**Crystals of four elements and their net spin moment per atom, formation energy and volume per atom**

For 8 crystals of four elements, the net spin moment per atom, formation energy and volume per atom were calculated with PBE+U. The program used was VASP. The table below shows the results.

```
crystal,structure,net moment per atom (μB),formation energy (eV/atom),volume per atom (Å³)
Na2La2V3O10,I4/mmm,0.18,-2.885,12.46
Ba2CaMn3O6,Fmmm,0.00,-2.352,16.46
LuFeMo2O8,P1,0.42,-2.408,12.19
BaLaNi3O7,Cm,0.00,-1.891,15.05
Na4Cr3FeO8,C2,0.12,-2.149,10.79
NaSrVO4,Pnma,0.00,-2.750,15.53
Ti7Cr2Ag2O19,C2/m,0.13,-2.836,12.04
LuTlNi6O8,Pm-3,0.59,-1.211,11.32
```

The formation energy does not follow the volume per atom in any clear way for these crystals. The highest formation energy in the table belongs to LuTlNi6O8 (-1.211 eV/atom), and the lowest to Na2La2V3O10 (-2.885 eV/atom).